**Calculated maximum atomic spin moments of crystals that contain manganese**

For 9 crystals that contain manganese we computed the maximum atomic spin moments at the PBE level in CP2K 2026.2. The results are given in the following table. The crystal structures used here had been relaxed beforehand with r2SCAN. Unlike the other columns, the mean atomic mass is simply worked out from the formula.

```json
[
  {"crystal": "Mn2Cd4Se3S3", "structure": "P3m1", "mean atomic mass (u)": 74.38, "max. spin moment of an atom (μB)": 4.793},
  {"crystal": "MnSnO3", "structure": "R-3", "mean atomic mass (u)": 44.33, "max. spin moment of an atom (μB)": 4.818},
  {"crystal": "YNbMn2O6", "structure": "Cc", "mean atomic mass (u)": 38.77, "max. spin moment of an atom (μB)": 4.767},
  {"crystal": "MnCuO2", "structure": "P-1", "mean atomic mass (u)": 37.62, "max. spin moment of an atom (μB)": 3.781},
  {"crystal": "MnGeO3", "structure": "R-3", "mean atomic mass (u)": 35.11, "max. spin moment of an atom (μB)": 4.796},
  {"crystal": "TiMnO3", "structure": "R-3", "mean atomic mass (u)": 30.16, "max. spin moment of an atom (μB)": 4.664},
  {"crystal": "V2Mn2O7", "structure": "C2/m", "mean atomic mass (u)": 29.43, "max. spin moment of an atom (μB)": 4.571},
  {"crystal": "CaMnO3", "structure": "cubic perovskite", "mean atomic mass (u)": 28.60, "max. spin moment of an atom (μB)": 2.636},
  {"crystal": "MnHO2", "structure": "P2_1/c", "mean atomic mass (u)": 21.99, "max. spin moment of an atom (μB)": 3.800}
]
```

The maximum atomic spin moment is largest for MnSnO3 (4.818 μB) and smallest for CaMnO3 (2.636 μB). The maximum atomic spin moment and the mean atomic mass mostly move together here. A crystal with a larger maximum atomic spin moment usually also has a higher mean atomic mass. The trend does not hold for MnGeO3 and YNbMn2O6. The maximum atomic spin moment is 4.796 μB for MnGeO3 and 4.767 μB for YNbMn2O6, while the mean atomic mass is 35.11 u for MnGeO3, which is lower than the 38.77 u of YNbMn2O6.